# The minimum direct gaps of crystals of three elements

The table lists the minimum direct gaps of 8 crystals of three elements, calculated with TPSS in VASP. The geometries used here come from an earlier relaxation with r2SCAN. The mean atomic mass is given by the composition alone and requires no calculation of the crystal.

| crystal | structure | minimum direct gap (eV) | mean atomic mass (u) |
|---|---|---|---|
| Al3P2N | P3m1 | 0.29 | 26.2 |
| Li5AlO4 | Pmmn | 5.24 | 12.6 |
| HfTi3O8 | Cmmm | 1.39 | 37.5 |
| AlBN2 | P3m1 | 5.16 | 16.5 |
| Hf2TiO6 | P-3m1 | 2.08 | 55.6 |
| Cd4Te3Se | Pmm2 | 0.72 | 113.9 |
| GaBO3 | R-3c | 4.35 | 25.7 |
| BaCd2P2 | P-3m1 | 0.83 | 84.8 |

Where the minimum direct gap is larger, the mean atomic mass is usually lower. One departure from the trend concerns Hf2TiO6 and Al3P2N. The minimum direct gap is 2.08 eV for Hf2TiO6 and 0.29 eV for Al3P2N, while the mean atomic mass is 55.6 u and 26.2 u respectively, so the mean atomic mass of Hf2TiO6 is higher. The minimum direct gap is largest for Li5AlO4, with 5.24 eV, and smallest for Al3P2N, with 0.29 eV.